Comparison of mean nearest-neighbour distance and density across crystals of four elements

For 10 crystals of four elements, the mean nearest-neighbour distance and density were calculated with PBEsol, using SIESTA, and the results are collected in the following table. The mean atomic mass is not a result of the calculations but follows directly from the chemical formula.

```
crystal	structure	mean nearest-neighbour distance (Å)	density (g/cm³)	mean atomic mass (u)
Cd4TeSeS2	I-4	2.5640	5.5	90
TiTa2VC4	P4/mmm	2.1722	10.3	64
ZrHf3CN3	I4mm	2.2567	12.0	85
SiGe4Sn8Pb3	P3m1	2.6637	6.1	118
GaNi2Cu2Ag3	Pmmm	2.5781	9.8	80
Sr2ZrSnO6	P4/m	2.1805	5.9	48
Ta2Nb2CN2	I-4m2	2.1696	11.7	84
In3SbAsP	P3m1	2.6367	5.3	95
InCuH2O2	C2	1.3761	5.3	35
Ga3InB4O12	R32	1.5132	4.9	28
```

Of the crystals listed, SiGe4Sn8Pb3 has the largest mean nearest-neighbour distance (2.6637 Å), while InCuH2O2 has the smallest mean nearest-neighbour distance (1.3761 Å). A tendency can be seen in the table: where the mean nearest-neighbour distance is larger, the mean atomic mass is usually higher too. Exceptions do occur. For GaNi2Cu2Ag3, a mean nearest-neighbour distance of 2.5781 Å is found together with a mean atomic mass of 80 u, and for ZrHf3CN3, a mean nearest-neighbour distance of 2.2567 Å together with a mean atomic mass of 85 u. Thus GaNi2Cu2Ag3 has the larger mean nearest-neighbour distance, but its mean atomic mass is lower. These calculations say nothing about whether each crystal can be made. Some of the crystals considered exist only on paper.